Values of Drude plasma energy, basal-plane phonon-limited resistivity at 300 K and mean nearest-neighbour distance for 13 crystals that contain palladium. They were calculated in the unnamed plane-wave code with r2SCAN.

| crystal | Drude plasma energy (eV) | basal-plane phonon-limited resistivity at 300 K (μΩ cm) | mean nearest-neighbour distance (Å) |
|---|---|---|---|
| In2AuPd2 (P3m1) | 6.537 | 9.3 | 2.69 |
| AuPdSn2 (P-3m1) | 7.026 | 11.0 | 2.77 |
| InAu2Pd (P4/mmm) | 6.755 | 12.0 | 2.88 |
| InPd (CsCl type) | 8.023 | 10.3 | 2.83 |
| AgPd (WC type) | 6.437 | 4.0 | 2.82 |
| SrPdAs (P6_3/mmc) | 4.670 | 23.6 | 2.76 |
| SrPd2Ge2 (I4/mmm) | 5.434 | 35.5 | 2.70 |
| Pd3Pt (P-6m2) | 6.373 | 17.3 | 2.74 |
| Y3Zn2Pd (P4/mmm) | 3.973 | 30.5 | 3.05 |
| AgPd3 (I4/mmm) | 4.853 | 12.2 | 2.77 |
| Ta3Pd2 (I4/mmm) | 5.088 | 15.7 | 2.74 |
| ZnPd (P4/mmm) | 7.396 | 5.0 | 2.64 |
| AuPd (P4/mmm) | 6.558 | 2.6 | 2.84 |

Basal-plane phonon-limited resistivity at 300 K and Drude plasma energy tend to move in opposite directions. Where the basal-plane phonon-limited resistivity at 300 K is higher, the Drude plasma energy is mostly lower. An example that breaks the trend is AuPdSn2, whose basal-plane phonon-limited resistivity at 300 K of 11.0 μΩ cm is higher than the 4.0 μΩ cm of AgPd, but whose Drude plasma energy of 7.026 eV is higher than the 6.437 eV of AgPd. Similar basal-plane phonon-limited resistivity at 300 K does not mean similar Drude plasma energy here. InAu2Pd and AgPd3 have 12.0 μΩ cm and 12.2 μΩ cm, but 6.755 eV and 4.853 eV. Mean Drude plasma energy: 7.105 eV for the 3 crystals that contain indium, 5.781 eV for the rest.